### Computed Poisson's ratio and lattice parameter a for crystals with the Heusler structure

The values in the table are the Poisson's ratio and lattice parameter a of 16 crystals with the Heusler structure, each calculated with LDA in VASP.

\begin{tabular}{lrr}
\hline
crystal & Poisson's ratio & a (Å) \\
\hline
LiCo2Si & 0.236 & 5.3589 \\
MnCo2Si & 0.302 & 5.5129 \\
MnCo2Ge & 0.314 & 5.6079 \\
LiAlCu2 & 0.301 & 5.7546 \\
Ti2MnCr & 0.413 & 5.8639 \\
Li2AgPd & 0.377 & 5.9159 \\
AlOs2Mo & 0.326 & 6.0772 \\
Li2AlAg & 0.302 & 6.0813 \\
TiInCu2 & 0.336 & 6.0997 \\
LiAlAu2 & 0.354 & 6.1563 \\
LiAlAg2 & 0.319 & 6.1677 \\
HfInCu2 & 0.327 & 6.2476 \\
ScInCu2 & 0.306 & 6.2483 \\
NaLi2As & 0.195 & 6.2722 \\
Mg2CdCu & 0.339 & 6.4685 \\
Li2MgIn & 0.217 & 6.5306 \\
\hline
\end{tabular}

Among these crystals, Ti2MnCr had the highest Poisson's ratio, at 0.413, and NaLi2As the lowest, at 0.195. There was no obvious pattern connecting the lattice parameter a to the Poisson's ratio in this set.

ScInCu2 and NaLi2As had nearly the same lattice parameter a, 6.2483 Å and 6.2722 Å, but clearly different Poisson's ratios: 0.306 and 0.195. The series LiAlCu2 0.301, LiAlAg2 0.319, LiAlAu2 0.354 replaced one element by the next one down its group, and the Poisson's ratio rose with each step.